Here we turn to 16 point defects in crystals that contain tungsten. Their density of states near the Fermi level and outward shift of the neighbours, as listed in the table, come from calculations with rev-vdW-DF2 performed in VASP.

| crystal | crystal structure | defect | DOS within 0.4 eV of the Fermi level (states/eV per atom) | mean outward shift of neighbours (Å) |
|---|---|---|---|---|
| HfWSe2S2 | P3m1 | S-on-Se antisite (next to 3 W), cell of 24 atoms | 0.19 | −0.03 |
| TaNbW2Se8 | Pmm2 | Se vacancy (site 1 of 4), cell of 23 atoms | 0.24 | 0.18 |
| TaWSe3S | P3m1 | Ta vacancy, cell of 23 atoms | 0.30 | 0.04 |
| TaWS4 | P-6m2 | S vacancy (next to 3 W), cell of 23 atoms | 0.42 | −0.03 |
| TaWSe4 | P-6m2 | Se-on-Ta antisite, cell of 24 atoms | 0.22 | 0.12 |
| NbWTe3S | P3m1 | W-on-Te antisite (site 1 of 3), cell of 24 atoms | 0.31 | −0.12 |
| ZrWTe3Se | P3m1 | Te vacancy (site 3 of 3), cell of 23 atoms | 0.51 | −0.16 |
| TaWTe4 | P-6m2 | W vacancy, cell of 23 atoms | 0.69 | −0.06 |
| TaW2MoSe8 | Pmm2 | Se vacancy (site 3 of 4), cell of 23 atoms | 0.19 | −0.13 |
| NbW2SnS8 | P-6m2 | S vacancy (site 1 of 4), cell of 35 atoms | 0.31 | 0.02 |
| NbWTe4 | P-6m2 | W-on-Te antisite (next to 3 W), cell of 24 atoms | 0.60 | −0.28 |
| TaW3Se8 | Pmm2 | Se vacancy (site 3 of 4), cell of 23 atoms | 0.21 | −0.18 |
| Nb2WMoSe8 | Pmm2 | Se vacancy (next to 2 Mo and 1 Nb), cell of 23 atoms | 0.50 | −0.11 |
| TaWSe2S2 | P3m1 | W vacancy, cell of 23 atoms | 0.65 | 0.02 |
| NbWTeSe3 | P3m1 | W vacancy, cell of 23 atoms | 0.63 | 0.01 |
| TiWSe2S2 | P-6m2 | Ti vacancy, cell of 23 atoms | 0.19 | 0.02 |

A mean density of states near the Fermi level of 0.55 states/eV per atom holds for the 5 crystals that contain tellurium, and one of 0.31 states/eV per atom for all other entries. Across these crystals, outward shift of the neighbours and density of states near the Fermi level appear to vary independently of one another.